Calculated band gaps for crystals of space group R-3m

For 8 crystals of space group R-3m I have put together the band gaps below. None of these numbers are measured. They come from PBEsol calculations run in Quantum ESPRESSO. The structures were not relaxed with the same method. That step had been done with PBE+D3(BJ) beforehand. Only the mean atomic mass is not a calculated value here. It is taken from the formula of each crystal.

| crystal | band gap (eV) | mean atomic mass (u) |
|---|---|---|
| CdI2 | 1.9 | 122.07 |
| CdCl2 | 3.3 | 61.10 |
| ZrNCl | 1.7 | 46.89 |
| CdBr2 | 2.6 | 90.74 |
| ZrBr | 0.0 | 85.56 |
| Sb2Se3 | 0.0 | 96.09 |
| HfNCl | 2.2 | 75.98 |
| MoS2 | 0.0 | 53.36 |

There is no clear pattern linking the mean atomic mass to the band gap in these data. Look at CdCl2 3.3 eV, CdBr2 2.6 eV, CdI2 1.9 eV, where just one element goes down the periodic table within its group. The band gap decreases throughout. The 3 crystals that contain cadmium have a mean band gap of 2.6 eV, the others one of 0.8 eV. As a rule, band gaps from PBEsol come out smaller than those from measurements.